Listed here are 9 films with (001) faces together with their ionisation energy and surface energy. The calculations used PBE as implemented in GPAW 26.7.0.

| crystal | crystal structure | film | ionisation energy (eV) | surface energy (J/m²) |
|---|---|---|---|---|
| KI(001) | rock salt | 10.8 Å | 5.697 | 0.11 |
| RbH(001) | rock salt | 12.1 Å | 3.454 | 0.15 |
| CsGaS2(001) | C2/c | 13.8 Å | 5.243 | 0.36 |
| PdSbS(001) | P2_13 | 12.5 Å | 4.811 | 0.40 |
| MgZnO2(001) | I4_1/amd | 6.5 Å | 4.561 | 0.72 |
| MgGeO3(001) | C2/m | 11.8 Å | 6.978 | 0.85 |
| TaNO(001) | C2/m | 19.3 Å | 6.033 | 1.07 |
| ZrO2(001) | P2_1/c | 10.6 Å | 7.115 | 1.21 |
| TiGe2O6(001) | C2 | 5.9 Å | 7.791 | 1.48 |

- On the whole, ionisation energy follows surface energy: where the surface energy is higher, the ionisation energy tends to be higher.
- Compare MgZnO2(001) with KI(001). MgZnO2(001) has the higher surface energy, 0.72 J/m² against 0.11 J/m², and still its ionisation energy of 4.561 eV is lower than the 5.697 eV of KI(001).
- The mean ionisation energy is 6.496 eV among the 5 crystals that contain oxygen and 4.801 eV among the others.
- Of all entries, TiGe2O6(001) has the highest ionisation energy (7.791 eV) and RbH(001) the lowest (3.454 eV).